**A look at the band gap and density of crystals of space group R32 that contain oxygen**

Here are 11 crystals of space group R32 that contain oxygen, each with its band gap and density. None of these numbers is measured. They come from PBEsol calculations that I ran in the unnamed plane-wave code.

```json
[
  {"crystal": "LaFe2PbO6", "band gap (eV)": 0.0, "density (g/cm³)": 8.3},
  {"crystal": "YAuO3", "band gap (eV)": 0.0, "density (g/cm³)": 8.1},
  {"crystal": "BaSc2NbO6", "band gap (eV)": 0.0, "density (g/cm³)": 5.3},
  {"crystal": "ZnCd5O6", "band gap (eV)": 0.0, "density (g/cm³)": 6.9},
  {"crystal": "LaAl2RuO6", "band gap (eV)": 0.2, "density (g/cm³)": 6.2},
  {"crystal": "InFeO3", "band gap (eV)": 0.8, "density (g/cm³)": 6.3},
  {"crystal": "LiTa2CuO6", "band gap (eV)": 0.9, "density (g/cm³)": 8.2},
  {"crystal": "BaTiAl2O6", "band gap (eV)": 1.6, "density (g/cm³)": 5.2},
  {"crystal": "WTeO6", "band gap (eV)": 1.7, "density (g/cm³)": 6.9},
  {"crystal": "BaZrAl2O6", "band gap (eV)": 3.1, "density (g/cm³)": 5.9},
  {"crystal": "BaHfAl2O6", "band gap (eV)": 3.2, "density (g/cm³)": 7.2}
]
```

Here the band gap and the density appear to go their own ways. Here only one element changes, going down a group, and the band gap climbs at each step: BaTiAl2O6 1.6 eV, BaZrAl2O6 3.1 eV, BaHfAl2O6 3.2 eV.